This table holds calculated band gaps for 11 crystals of space group P-4m2. The method is SCAN, the program GPAW. The structures were relaxed beforehand with PBEsol. Mean atomic masses are taken from the formulas, not from the calculations.

```json
[
  {"crystal": "Zr3HfO8", "mean atomic mass (u)": 48.35, "band gap (eV)": 4.8},
  {"crystal": "YNbO4", "mean atomic mass (u)": 40.97, "band gap (eV)": 2.2},
  {"crystal": "AlInP2", "mean atomic mass (u)": 50.94, "band gap (eV)": 1.9},
  {"crystal": "LaNbO4", "mean atomic mass (u)": 49.30, "band gap (eV)": 1.9},
  {"crystal": "Ti2Pt2SnPb", "mean atomic mass (u)": 135.30, "band gap (eV)": 1.0},
  {"crystal": "Cd2TeSe", "mean atomic mass (u)": 107.85, "band gap (eV)": 0.8},
  {"crystal": "GaInN2", "mean atomic mass (u)": 53.14, "band gap (eV)": 0.6},
  {"crystal": "HgZnTe2", "mean atomic mass (u)": 130.29, "band gap (eV)": 0.3},
  {"crystal": "HfSiC2", "mean atomic mass (u)": 57.65, "band gap (eV)": 0.0},
  {"crystal": "In2Au2SnSb", "mean atomic mass (u)": 144.01, "band gap (eV)": 0.0},
  {"crystal": "GaIn3As4", "mean atomic mass (u)": 89.23, "band gap (eV)": 0.0}
]
```

Zr3HfO8 and LaNbO4 have nearly the same mean atomic mass, 48.35 u and 49.30 u, but clearly different band gaps, 4.8 eV and 1.9 eV. As a rule, where the mean atomic mass is higher, the band gap is smaller. Compare Ti2Pt2SnPb with HfSiC2: mean atomic mass 135.30 u against 57.65 u, band gap 1.0 eV against 0.0 eV. The mean atomic mass of Ti2Pt2SnPb is higher, and still its band gap is larger. For the 3 crystals that contain oxygen, the mean band gap is 3.0 eV. For the rest it is 0.6 eV.